# Films with (111) faces that contain silver: calculated surface energy and mean nearest-neighbour distance

The following table gives the surface energy and mean nearest-neighbour distance of 10 films with (111) faces that contain silver, as calculated with EAM in LAMMPS.

| crystal | crystal structure | film | surface energy (J/m²) | mean nearest-neighbour distance (Å) |
|---|---|---|---|---|
| AgPt3(111) | Cu3Au type | 6.8 Å | 1.89 | 2.6925 |
| Ag3Au(111) | Cu3Au type | 4.7 Å | 0.93 | 2.7581 |
| MgAg3(111) | Cu3Au type | 7.2 Å | 0.76 | 2.8764 |
| Ag3Pt(111) | Cu3Au type | 4.6 Å | 1.23 | 2.6845 |
| NiAg3(111) | Cu3Au type | 4.6 Å | 1.01 | 2.6554 |
| TaAg3(111) | Cu3Au type | 7.2 Å | 1.06 | 2.8142 |
| Ag(111) | fcc | 11.7 Å | 0.62 | 2.8713 |
| Co3Ag(111) | Cu3Au type | 4.3 Å | 1.45 | 2.4788 |
| TiAg3(111) | Cu3Au type | 9.4 Å | 1.02 | 2.8434 |
| Ag3Pd(111) | Cu3Au type | 4.7 Å | 1.03 | 2.7318 |

Among these crystals, Ag(111) had the lowest surface energy (0.62 J/m²) and AgPt3(111) the highest (1.89 J/m²). Crystals with a larger mean nearest-neighbour distance generally had a lower surface energy. A comparison of TaAg3(111) and NiAg3(111) gave a contrary result: TaAg3(111) had a larger mean nearest-neighbour distance (2.8142 Å, against 2.6554 Å for NiAg3(111)), but its surface energy was higher (1.06 J/m², against 1.01 J/m²). Another exception involved TiAg3(111) and Ag3Au(111). Although TiAg3(111) had the larger mean nearest-neighbour distance, at 2.8434 Å against 2.7581 Å for Ag3Au(111), its surface energy of 1.02 J/m² was higher than the 0.93 J/m² found for Ag3Au(111). For AgPt3(111) and Ag3Pt(111), the mean nearest-neighbour distance nearly coincided (2.6925 Å against 2.6845 Å), but the surface energy did not (1.89 J/m² against 1.23 J/m²).